### Table: band gap and effective electron mass for crystals that contain magnesium

For 16 crystals that contain magnesium, the band gap and effective electron mass were computed with PBEsol in VASP 6.6.1. The table shows them.

```
crystal	band gap (eV)	electron mass (mₑ)
MgGaInSnN4 (Pm)	0.514	0.087
RbMg2AsSe (I-4m2)	0.542	0.133
MgIn4HgS8 (F-43m)	0.863	0.095
K4Mg4SbAs3 (I4mm)	1.166	0.142
Mg3ZnCd2Te6 (P31m)	1.296	0.110
LaMgInO4 (I4mm)	1.498	0.271
Mg2C3 (Pnnm)	1.563	0.455
Mg3Zn2CdO6 (P1)	1.584	0.254
MgSe2 (Pa-3)	1.606	0.612
Mg2Sb2O7 (C2/m)	2.119	0.332
MgAlInO4 (Imma)	2.633	0.298
Mg3Se2S (Cmc2_1)	2.732	0.208
Cs2MgCdBr6 (P-6m2)	3.172	0.374
MgZnAl2Ga2O8 (Imm2)	3.488	0.301
Mg2ScAl3O8 (R-3m)	4.457	0.443
Mg3ZnCl8 (P1)	4.832	0.467
```

As a tendency, a larger band gap goes with a larger effective electron mass. Mg3Se2S and Mg2C3 go against this. The band gap of Mg3Se2S is larger (2.732 eV against 1.563 eV), but its effective electron mass is smaller (0.208 mₑ against 0.455 mₑ). Of the crystals in the table, MgSe2 has the largest effective electron mass, 0.612 mₑ, and MgGaInSnN4 the smallest effective electron mass, 0.087 mₑ.